Data on films with (010) faces that contain selenium: ionisation energy and band gap

For 19 films with (010) faces that contain selenium, the ionisation energy and band gap given here were obtained from PBE calculations carried out with Quantum ESPRESSO.

```
crystal,crystal structure,film,ionisation energy (eV),band gap (eV)
CsRbAu2Se2(010),Amm2,7.2 Å,4.268,1.68
Pb3TeSeS(010),Imm2,12.6 Å,4.571,1.13
CuBiTeSe(010),Pmc2_1,8.7 Å,4.634,0.20
Ge2SnTe2Se(010),Cm,6.3 Å,4.823,0.75
CuSbSe2(010),Pnma,10.1 Å,4.916,0.51
Sb2Te2Se(010),Cm,4.2 Å,4.967,1.46
BiSb3Te4Se2(010),Cm,8.4 Å,4.997,1.03
LiSbSe2(010),P2_1/m,8.6 Å,5.073,0.54
K2Au2GeSe4(010),–,"10 Å, Se at the surface",5.101,1.45
K6Au6Ge3Se8S4(010),–,"10 Å, S at the surface",5.125,1.53
Cd3Te2Se(010),Imm2,20.6 Å,5.307,0.86
ZnCd3Te2Se2(010),Cm,11.1 Å,5.437,1.26
BiSeI(010),Pnma,6.3 Å,5.515,1.45
Mg2Cd3Te4Se(010),Cm,6.9 Å,5.523,1.83
Cd3TeSeS(010),Cm,6.6 Å,5.578,1.52
Cd4Te3Se(010),Cm,4.6 Å,5.629,2.14
Zn3TeSeS(010),Cm,4.1 Å,5.767,2.53
Sc2Se3(010),Pnma,3.8 Å,6.246,2.12
Zr2SeO3(010),–,"10 Å, Se at the surface",6.429,1.84
```

The ionisation energy ranges from 4.268 eV for CsRbAu2Se2(010) up to 6.429 eV for Zr2SeO3(010). The band gap and the ionisation energy tend to rise together: where the band gap is larger, the ionisation energy is mostly higher too. CsRbAu2Se2(010) and Cd3Te2Se(010) go against this: CsRbAu2Se2(010) has the larger band gap of the two (1.68 eV against 0.86 eV), yet its ionisation energy is lower (4.268 eV against 5.307 eV).